Table of densities for crystals of space group Fm-3m that contain fluorine

Ran 12 crystals of space group Fm-3m that contain fluorine in the unnamed code with r2SCAN. The table lists the resulting densities. Mean atomic mass is not a calculated result. It follows from the formula. A calculation like this does not prove a crystal can be made. Some entries here are paper crystals only.

| crystal | density (g/cm³) | mean atomic mass (u) |
|---|---|---|
| NaScTl2F6 | 6.22 | 59.07 |
| HfTl2F6 | 6.98 | 77.92 |
| KRb2TlF6 | 4.39 | 52.84 |
| Rb2TlRhF6 | 5.22 | 59.22 |
| NaTl2AgF6 | 6.54 | 65.36 |
| Rb3AsF6 | 3.66 | 44.53 |
| Rb3GaF6 | 4.00 | 44.01 |
| K2NaRhF6 | 3.65 | 31.81 |
| Rb2NaCrF6 | 4.04 | 35.99 |
| SnF3 | 3.54 | 43.93 |
| ZrSF6 | 2.69 | 29.66 |
| Rb2KAsF6 | 3.54 | 39.89 |

Crystals with a higher density mostly have a higher mean atomic mass too. Not without exceptions. One case that does not fit: Rb2NaCrF6 against Rb3AsF6. The density of Rb2NaCrF6 is higher (4.04 g/cm³ against 3.66 g/cm³). Its mean atomic mass is lower (35.99 u against 44.53 u). Volume per atom: 20.2 Å³ for Rb3AsF6, 14.8 Å³ for Rb2NaCrF6. Density is mean atomic mass over volume per atom. So Rb3AsF6 is less dense than Rb2NaCrF6, although its atoms are heavier. Average density: 5.87 g/cm³ over the 5 crystals that contain thallium, 3.59 g/cm³ over all others.